Calculation record: mean nearest-neighbour distance, Poisson's ratio and bulk modulus of crystals of the CsCl type

The table lists the calculated mean nearest-neighbour distance, Poisson's ratio and bulk modulus of 14 crystals of the CsCl type. All values were obtained with PBEsol in Quantum ESPRESSO.

<table>
<tr><th>crystal</th><th>mean nearest-neighbour distance (Å)</th><th>Poisson's ratio</th><th>bulk modulus (GPa)</th></tr>
<tr><td>CrMo</td><td>2.58</td><td>0.3113</td><td>278</td></tr>
<tr><td>VW</td><td>2.64</td><td>0.3786</td><td>266</td></tr>
<tr><td>VCr</td><td>2.49</td><td>0.3865</td><td>238</td></tr>
<tr><td>ZrOs</td><td>2.81</td><td>0.2925</td><td>226</td></tr>
<tr><td>AlRu</td><td>2.58</td><td>0.2768</td><td>222</td></tr>
<tr><td>TaV</td><td>2.71</td><td>0.3827</td><td>202</td></tr>
<tr><td>AlPd</td><td>2.64</td><td>0.3538</td><td>172</td></tr>
<tr><td>GaPd</td><td>2.65</td><td>0.4115</td><td>162</td></tr>
<tr><td>ScAl</td><td>2.89</td><td>0.2690</td><td>81</td></tr>
<tr><td>YAg</td><td>3.10</td><td>0.3301</td><td>76</td></tr>
<tr><td>YZn</td><td>3.05</td><td>0.2772</td><td>67</td></tr>
<tr><td>RbBr</td><td>3.51</td><td>0.2584</td><td>17</td></tr>
<tr><td>CsH</td><td>3.22</td><td>0.1856</td><td>15</td></tr>
<tr><td>BaLi</td><td>3.75</td><td>0.2220</td><td>11</td></tr>
</table>

The mean nearest-neighbour distance is largest for BaLi, at 3.75 Å, and smallest for VCr, at 2.49 Å. As a tendency, the crystals with the higher bulk moduli have the smaller mean nearest-neighbour distances. ZrOs and AlPd depart from this tendency. The bulk modulus of ZrOs is higher (226 GPa against 172 GPa), but its mean nearest-neighbour distance is larger (2.81 Å against 2.64 Å). Likewise, VW has a higher bulk modulus than AlRu (266 GPa against 222 GPa) and still shows a larger mean nearest-neighbour distance (2.64 Å against 2.58 Å).